## Calculated density of states near the Fermi level, volume per atom and density of crystals of space group I4/mcm

Calculations with PBEsol, run in GPAW 26.7.0, supplied the density of states near the Fermi level, volume per atom and density of the 8 crystals of space group I4/mcm collected in the table below. The mean atomic mass listed in the table is not a result of the calculations. It follows directly from the chemical formula.

```
crystal  DOS within 0.2 eV of the Fermi level (states/eV per atom)  volume per atom (Å³)  mean atomic mass (u)  density (g/cm³)
Zr2Cu                                                          1.3                  18.4                 82.00             7.42
Co2Ni                                                          1.1                  11.1                 58.85             8.82
Co2Cu                                                          1.1                  11.4                 60.47             8.80
Mo2Si                                                          0.8                  14.3                 73.33             8.54
MnGe2                                                          0.6                  14.1                 66.73             7.84
FeGe2                                                          0.5                  13.8                 67.03             8.06
Mg2Ge                                                          0.4                  20.5                 40.41             3.28
NiSi2                                                          0.3                  12.2                 38.29             5.19
```

There is a general trend linking the two properties. Crystals whose volume per atom is larger mostly have a density that is lower. The comparison between Mo2Si and NiSi2 breaks the pattern. The volume per atom is 14.3 Å³ for Mo2Si and 12.2 Å³ for NiSi2, but the density of Mo2Si, 8.54 g/cm³, is higher than the 5.19 g/cm³ found for NiSi2. The atoms of Mo2Si occupy more space than those of NiSi2, yet Mo2Si comes out denser. This is entirely down to the heavier atoms of Mo2Si, which have a mean mass of 73.33 u as opposed to 38.29 u for NiSi2. At one end of the range stands Mg2Ge, whose volume per atom of 20.5 Å³ is the largest here. At the other end is Co2Ni, with 11.1 Å³.